This section collects band gaps for 13 crystals that contain scandium. The values are results of LDA calculations carried out with FLEUR. These calculations start from structures that had previously been relaxed with PBE. Note on the table: the mean atomic mass follows from the formula and is not an output of the calculations. Not every crystal considered here is necessarily one that can be made. The calculations do not decide this, and some of the structures exist only on paper.

```
crystal      structure  band gap (eV)  mean atomic mass (u)
MgScB4            Immm          0.000                  18.8
ScAlN2          P4/mmm          0.613                  25.0
Sc3Al2N5        I4/mmm          0.219                  25.9
ScAl2GaO6           R3          4.083                  26.5
ScAl2InN4          I-4          2.420                  33.7
YSc2N3            Immm          0.000                  36.8
Sc2PCl3         P4/mmm          0.000                  37.9
LaSc3N4           Cmmm          0.000                  41.2
ScGaIn2O6        P-6m2          1.563                  44.0
Sc2PBrCl2       P4/mmm          0.000                  45.3
YSc2BiO6         P-3m1          1.358                  48.4
ScAs       zinc blende          1.479                  59.9
LiSc2Pt        Heusler          0.000                  73.0
```

Comparing the mean atomic mass with the band gap across the table reveals no consistent pattern.